**Films that contain selenium: mean nearest-neighbour distance, band gap and ionisation energy**

This table holds calculated mean nearest-neighbour distance, band gap and ionisation energy for 12 films that contain selenium. The method was PBEsol, run in GPAW 26.7.0.

\begin{tabular}{lrrrrr}
\hline
crystal & crystal structure & film & mean nearest-neighbour distance (Å) & band gap (eV) & ionisation energy (eV) \\
\hline
Pb3Se2S(11-20) & P-3m1 & 8.5 Å & 2.78 & 1.06 & 4.643 \\
Ge4SnTe3Se2(010) & Cm & 8.2 Å & 2.70 & 0.54 & 4.681 \\
Pb5Te2Se3(100) & C2/m & 19.1 Å & 2.96 & 0.60 & 4.716 \\
OsSe2(001) & Pa-3 & 5.9 Å & 2.40 & 0.22 & 4.814 \\
ZnHg2Te2Se(100) & Imm2 & 6.6 Å & 2.61 & 0.82 & 5.044 \\
TeSe(100) & C2 & 22.3 Å & 2.61 & 0.26 & 5.112 \\
GaAuTeSe(11-20) & R3m & 4.3 Å & 2.49 & 1.64 & 5.463 \\
InAgSe2(110) & I-42d & 8.6 Å & 2.55 & 1.06 & 5.614 \\
NaInSe2(11-20) & R-3m & 4.0 Å & 2.67 & 2.26 & 5.644 \\
Ga2Se3(0001) & P6\_122 & 12.8 Å & 2.40 & 1.05 & 5.807 \\
SrAlGaSe4(100) & P4/nbm & 3.8 Å & 2.52 & 2.45 & 5.808 \\
Zn2SeS(11-20) & P3m1 & 7.8 Å & 2.30 & 2.42 & 6.016 \\
\hline
\end{tabular}

SrAlGaSe4(100) has the largest band gap in the table, at 2.45 eV. OsSe2(001) has the smallest band gap, at 0.22 eV. Compare the band gap with the ionisation energy. In most cases the crystal whose band gap is larger also has the higher ionisation energy. Pb3Se2S(11-20) and TeSe(100) break the pattern. With 1.06 eV against 0.26 eV, Pb3Se2S(11-20) has the larger band gap. Its ionisation energy of 4.643 eV is lower than the 5.112 eV of TeSe(100). Pb3Se2S(11-20) and Ga2Se3(0001) have almost the same band gap: 1.06 eV and 1.05 eV. Their ionisation energy differs clearly, 4.643 eV against 5.807 eV. For the 5 crystals that contain tellurium, the band gap averages 0.77 eV. For all the others it averages 1.50 eV.